### Calculated density, minimum direct gap and volume per atom of crystals that contain tin

The following table holds calculated density, minimum direct gap and volume per atom for 11 crystals that contain tin. The calculations used PBE+D3(BJ) and were run in Quantum ESPRESSO.

```
crystal          density (g/cm³)  minimum direct gap (eV)  volume per atom (Å³)
SnI4 (P2/c)                  5.3                    0.392                 39.43
SnCl4 (P2/c)                 3.1                    2.265                 27.48
Sn2Se3S (P3m1)               5.7                    0.915                 24.68
SnSeS (P6_3mc)               5.3                    0.899                 24.18
Sn2BrN (Pmn2_1)              6.0                    0.425                 22.95
ZnSn3O4 (Pmm2)               5.8                    1.760                 17.35
CdSnO2 (P4/nmm)              6.8                    1.330                 15.97
CaSnF4 (P4/nmm)              4.3                    3.616                 15.16
SnF4 (P2/c)                  4.3                    3.450                 14.87
GeSnF8 (C2/m)                4.3                    3.682                 13.32
Na2SnH6O6 (R-3)              3.1                    3.566                  9.58
```

On the whole, a larger volume per atom goes with a smaller minimum direct gap. The tendency does not hold for SnCl4 and Sn2BrN. Although SnCl4 has a larger volume per atom (27.48 Å³, compared with 22.95 Å³), its minimum direct gap is larger: 2.265 eV against 0.425 eV.